Change in volume per atom, maximum atomic spin moment, distance to the site's neighbours and substitution energy of silver-doped crystals

Here 10 silver-doped crystals appear with their change in volume per atom, maximum atomic spin moment, distance to the site's neighbours and substitution energy, each computed with HSE06 using the unnamed code.

<table>
<tr><th>crystal</th><th>crystal structure</th><th>defect</th><th>change in volume (%)</th><th>max. spin moment of an atom (μB)</th><th>mean distance to neighbours (Å)</th><th>substitution energy (eV)</th></tr>
<tr><td>HfPbO3</td><td>R3c</td><td>Ag-doped, cell of 30 atoms</td><td>-3.3</td><td>0.19</td><td>2.672</td><td>3.24</td></tr>
<tr><td>In2S3</td><td>R-3c</td><td>Ag-doped, cell of 40 atoms</td><td>-0.4</td><td>0.38</td><td>2.598</td><td>3.30</td></tr>
<tr><td>SnO2</td><td>Pbcn</td><td>Ag-doped, cell of 24 atoms</td><td>-0.3</td><td>0.35</td><td>2.068</td><td>7.87</td></tr>
<tr><td>In2Si2O7</td><td>C2/m</td><td>Ag-doped, cell of 33 atoms</td><td>-0.1</td><td>0.88</td><td>2.179</td><td>6.22</td></tr>
<tr><td>MgSe</td><td>wurtzite</td><td>Ag-doped, cell of 48 atoms</td><td>0.1</td><td>0.34</td><td>2.632</td><td>3.74</td></tr>
<tr><td>VPt3</td><td>Cu3Au type</td><td>Ag-doped, cell of 32 atoms</td><td>0.4</td><td>1.90</td><td>2.780</td><td>1.12</td></tr>
<tr><td>Al2O3</td><td>R-3c</td><td>Ag-doped, cell of 70 atoms</td><td>1.5</td><td>0.86</td><td>2.087</td><td>10.44</td></tr>
<tr><td>Fe</td><td>fcc</td><td>Ag-doped, cell of 27 atoms</td><td>1.8</td><td>3.22</td><td>2.656</td><td>1.02</td></tr>
<tr><td>MnNiHO3</td><td>Cmc2_1</td><td>Ag-doped, cell of 24 atoms</td><td>2.2</td><td>3.44</td><td>2.116</td><td>5.49</td></tr>
<tr><td>MgWO4</td><td>P2/c</td><td>Ag-doped, cell of 24 atoms</td><td>3.7</td><td>0.57</td><td>2.223</td><td>7.00</td></tr>
</table>

Ag-doped MnNiHO3 has the largest maximum atomic spin moment in the table, 3.44 μB, and Ag-doped HfPbO3 the smallest, 0.19 μB. In most pairs of crystals, the one with the larger maximum atomic spin moment also has the larger change in volume per atom. Compare Ag-doped VPt3 with Ag-doped MgWO4: Ag-doped VPt3 has the larger maximum atomic spin moment (1.90 μB versus 0.57 μB) but the smaller change in volume per atom (0.4 % versus 3.7 %). Ag-doped In2S3 and Ag-doped MgSe form one more exception. Ag-doped In2S3 has the larger maximum atomic spin moment, 0.38 μB against 0.34 μB, but the change in volume per atom of Ag-doped In2S3, at -0.4 %, is smaller than the 0.1 % we find for Ag-doped MgSe.

Each defect is neutral, and its energy counts the exchanged atoms against the pure elements.